The table below collects the calculated change in volume per atom, substitution energy and density of states near the Fermi level of 6 point defects in crystals that contain nitrogen, obtained with PBEsol in VASP 6.6.1.

| crystal | crystal structure | defect | change in volume (%) | substitution energy (eV) | DOS within 0.4 eV of the Fermi level (states/eV per atom) |
|---|---|---|---|---|---|
| Zr2HfCN2 | P-3m1 | Si-doped, cell of 24 atoms | 4.0 | 3.577 | 0.3 |
| YSc2N3 | P-3m1 | Se-doped, cell of 24 atoms | 5.3 | 2.100 | 0.1 |
| ZrTiCN | R3m | B-doped, cell of 32 atoms | 0.7 | 0.988 | 0.3 |
| ZrTaN2 | P-6m2 | Ti-doped, cell of 36 atoms | -1.0 | 0.104 | 0.4 |
| Zr4HfN5 | R-3m | O-doped, cell of 30 atoms | 0.1 | -1.437 | 0.3 |
| ZrTi4N5 | I4/m | O-doped, cell of 30 atoms | 0.3 | -1.597 | 0.4 |

At the top of the range in substitution energy stands Si-doped Zr2HfCN2 with 3.577 eV, while O-doped ZrTi4N5, with -1.597 eV, sits at the bottom. In general, a higher substitution energy goes together with a larger change in volume per atom, though not in every case. One exception is Ti-doped ZrTaN2: its substitution energy is higher than that of O-doped ZrTi4N5 (0.104 eV against -1.597 eV), yet its change in volume per atom, -1.0 %, is smaller than that of O-doped ZrTi4N5, 0.3 %.